For 18 point defects in crystals that contain zinc, the change in volume per atom and distance to the site's neighbours are given in the following table. The values were obtained from calculations with MACE-MPA-0 in MACE 0.3.16.

| crystal | crystal structure | defect | change in volume (%) | mean distance to neighbours (Å) |
|---|---|---|---|---|
| ZnCdTe2 | R3m | 25% I | 9.22 | 3.07 |
| MgZnGe2O6 | R3 | Sb-doped, cell of 40 atoms | 2.32 | 2.01 |
| MgZn2O3 | P3m1 | Au-doped, +0.75% biaxial strain in the (0001) plane, cell of 24 atoms | 2.15 | 2.27 |
| ZnBe4Cu | F-43m | 25% Pt | 1.72 | 2.55 |
| ZnHgTeSe | Pmm2 | 12.5% I | 1.49 | 3.03 |
| ZnNiSe2 | R-3m | In-doped, −1.6% biaxial strain in the (0001) plane, cell of 28 atoms | 1.46 | 2.81 |
| ZnGa2SiAs4 | I-42m | In-doped, cell of 40 atoms | 1.17 | 2.63 |
| CaZn3O4 | Amm2 | 12.5% N | 0.77 | 2.04 |
| ZnCdO2 | Cm | 11.1% Mn, +3% biaxial strain in the (10-10) plane | 0.51 | 2.14 |
| InGaZnO4 | R3m | 6.25% N | 0.50 | 2.13 |
| ZnCdTeSe | Pmm2 | 12.5% In | 0.22 | 2.76 |
| Mg2ZnCdO4 | Pm | Ga-doped, cell of 32 atoms | 0.21 | 1.89 |
| MnZn4Se5 | R3m | Ga-doped, cell of 30 atoms | 0.18 | 2.50 |
| MnZn2Te3 | Imm2 | Bi-doped, cell of 36 atoms | 0.04 | 2.74 |
| Zn4BeTe2Se3 | Imm2 | Ga-doped, cell of 30 atoms | -0.12 | 2.58 |
| Mg2Zn2Se3S | P3m1 | 12.5% Al | -0.51 | 2.46 |
| ZnTe | wurtzite | Be-doped, cell of 36 atoms | -1.39 | 2.52 |
| Zn3Be2Te3Se2 | R3m | P-doped, cell of 30 atoms | -2.58 | 2.31 |

The largest distance to the site's neighbours in the table is found for ZnCdTe2 with 25% I (3.07 Å), and the smallest distance to the site's neighbours for Ga-doped Mg2ZnCdO4 (1.89 Å). No clear relation between change in volume per atom and distance to the site's neighbours can be seen in this table. When the mean distance to the site's neighbours is taken separately, 2.08 Å is obtained for the 6 crystals that contain oxygen and 2.66 Å for the others.